## Substitution energy, distance to the site's neighbours and change in volume per atom for a set of zinc-doped crystals

This table covers 11 zinc-doped crystals. Its columns show the substitution energy, distance to the site's neighbours and change in volume per atom. Each value is the result of a calculation with PBE, done in VASP.

```
crystal,crystal structure,defect,substitution energy (eV),mean distance to neighbours (Å),change in volume (%)
AlB2P3,P3m1,"Zn-doped, cell of 24 atoms",0.3,2.2797,-1.6
InSb,wurtzite,"Zn-doped, cell of 36 atoms",0.4,2.6989,-1.4
NaAu2,cubic Laves,"Zn-doped, cell of 24 atoms",-0.1,2.6865,-1.2
NaFeO2,C2/m,"Zn-doped, cell of 32 atoms",1.2,2.2119,-1.2
Mg2Cd,Cmcm,"Zn-doped, cell of 36 atoms",0.3,3.1031,-0.7
AlAg,P2/m,"Zn-doped, cell of 32 atoms",0.1,2.8833,-0.6
AlCuRu,half-Heusler,"Zn-doped, cell of 24 atoms",0.9,2.4502,0.0
AlRh,CsCl type,"Zn-doped, cell of 32 atoms",0.8,2.6252,0.0
Al2PN,P3m1,"Zn-doped, cell of 36 atoms",0.9,2.2712,0.1
LiAgF2,I-42d,"Zn-doped, cell of 32 atoms",2.3,1.9549,3.0
AlTlF4,I4/mcm,"Zn-doped, cell of 24 atoms",7.1,2.0296,3.0
```

As a rule, the substitution energy goes down as the distance to the site's neighbours goes up. It is a tendency, not a law. Not every crystal fits. Zn-doped Mg2Cd has a larger distance to the site's neighbours than Zn-doped NaAu2, 3.1031 Å against 2.6865 Å. Yet its substitution energy is higher, 0.3 eV against −0.1 eV.

A further case involves Zn-doped AlRh and Zn-doped AlB2P3. With a distance to the site's neighbours of 2.6252 Å, Zn-doped AlRh is ahead of Zn-doped AlB2P3, which has 2.2797 Å. But the substitution energy of Zn-doped AlRh comes to 0.8 eV, and that of Zn-doped AlB2P3 to 0.3 eV. So the substitution energy of Zn-doped AlRh is higher. Zn-doped Mg2Cd has the largest distance to the site's neighbours in the table, at 3.1031 Å. Zn-doped LiAgF2 has the smallest, at 1.9549 Å.

The defects are neutral. Their energies are for atoms exchanged with the pure elements.